This table contains 8 crystals of four elements with their minimum optical phonon frequency and volume per atom, calculated with PET-MAD-S 1.6+D3(BJ) in UPET. The mean atomic mass listed for each crystal follows directly from its formula.

```
crystal,structure,min. optical phonon at Γ (cm⁻¹),mean atomic mass (u),volume per atom (Å³)
MoGeP2F4,Amm2,-88.1,38,20.8
InSbTe2S,R3m,29.8,105,28.8
AlInSbAs,R3m,43.3,85,28.4
InB5Sb3N3,C2,-64.4,48,18.5
BaCaTi2O6,P4/mmm,-124.9,37,11.9
MgScTe2I,I-4m2,-60.0,90,34.2
Ba2HfTiO6,P4/mmm,-271.0,60,13.6
Ca2SnPbF8,P4mm,-82.3,47,14.9
```

The largest value of minimum optical phonon frequency belongs to AlInSbAs (43.3 cm⁻¹), the smallest to Ba2HfTiO6 (-271.0 cm⁻¹). Volume per atom and minimum optical phonon frequency tend to rise together across the table. One exception: volume per atom is 34.2 Å³ for MgScTe2I and 28.4 Å³ for AlInSbAs, while minimum optical phonon frequency is -60.0 cm⁻¹ for MgScTe2I and 43.3 cm⁻¹ for AlInSbAs, so the minimum optical phonon frequency of MgScTe2I is lower despite its larger volume per atom. Crystals that contain indium (3 entries) have a mean minimum optical phonon frequency of 2.9 cm⁻¹, the others one of -125.3 cm⁻¹. Imaginary phonon frequencies are stored as negative values. If a structure has at least one, it is not stable in the form listed.